**Computed minimum direct gaps of crystals of space group P-31m**

I ran PBE0@PBE calculations in GPAW 26.7.0 for 9 crystals of space group P-31m, and the table gives the minimum direct gaps that came out of them. For the structures themselves I relied on a prior relaxation with PBEsol. Unlike the other columns, the mean atomic mass follows from the formula alone.

```
crystal     mean atomic mass (u)  minimum direct gap (eV)
SrBi2O6                    66.84                      3.6
PbSb2O6                    60.75                      4.2
CdSb2O6                    50.21                      4.3
BaSb2O6                    52.98                      5.5
BaCaSb4O12                 47.58                      5.6
CaSb2O6                    42.18                      5.7
SrSb2O6                    47.46                      5.7
SrAs2O6                    37.05                      6.4
Li2ZrF6                    24.34                     10.4
```

I find the largest minimum direct gap for Li2ZrF6, 10.4 eV, and the smallest for SrBi2O6, 3.6 eV. On the whole, the mean atomic mass is lower where the minimum direct gap is larger, though not in every case.

Compare BaSb2O6 with CdSb2O6. Although BaSb2O6 has the larger minimum direct gap, 5.5 eV against 4.3 eV, its mean atomic mass of 52.98 u is higher than that of CdSb2O6, 50.21 u. The series SrAs2O6 6.4 eV, SrSb2O6 5.7 eV, SrBi2O6 3.6 eV differs in a single element, taken from successive rows of one group, and the minimum direct gap shrinks from each member to the next.